# Calculated gap between filled and empty levels and outward shift of the neighbours of point defects in crystals that contain magnesium

Below are 11 point defects in crystals that contain magnesium with their gap between filled and empty levels and outward shift of the neighbours, each calculated with PBEsol using VASP.

```
crystal      crystal structure                                       defect  gap between filled and empty levels (eV)  mean outward shift of neighbours (Å)
MgZn2SeS2                 P3m1   S vacancy (next to 4 Zn), cell of 23 atoms                                       1.5                                 −0.10
Mg3AsP                    Pmm2           As-on-P antisite, cell of 30 atoms                                       1.2                                  0.04
LiMgVO4                   Cmcm                  V vacancy, cell of 27 atoms                                       0.1                                  0.07
MgZnGeO4                  Imma                 Ge vacancy, cell of 27 atoms                                       0.0                                  0.28
Mg2ZnCdTe4                P3m1  Te vacancy (next to 4 Mg), cell of 31 atoms                                       1.0                                 −0.35
Mg3Sb2                   P-3m1                 Sb vacancy, cell of 44 atoms                                       0.0                                 −0.07
Mg2Zn3CdTe6               P3m1   Mg vacancy (site 1 of 2), cell of 35 atoms                                       0.0                                 −0.30
MgAlInO4                  Imma          Al-on-In antisite, cell of 28 atoms                                       2.8                                 −0.19
Li6MgCl8                 Fm-3m   Cl vacancy (6-fold site), cell of 29 atoms                                       0.3                                 −0.02
CaMg2Bi2                 P-3m1                 Bi vacancy, cell of 29 atoms                                       0.0                                 −0.12
MgS                  rock salt                  S vacancy, cell of 31 atoms                                       1.3                                 −0.07
```

The gap between filled and empty levels and the outward shift of the neighbours do not show any clear connection across these crystals.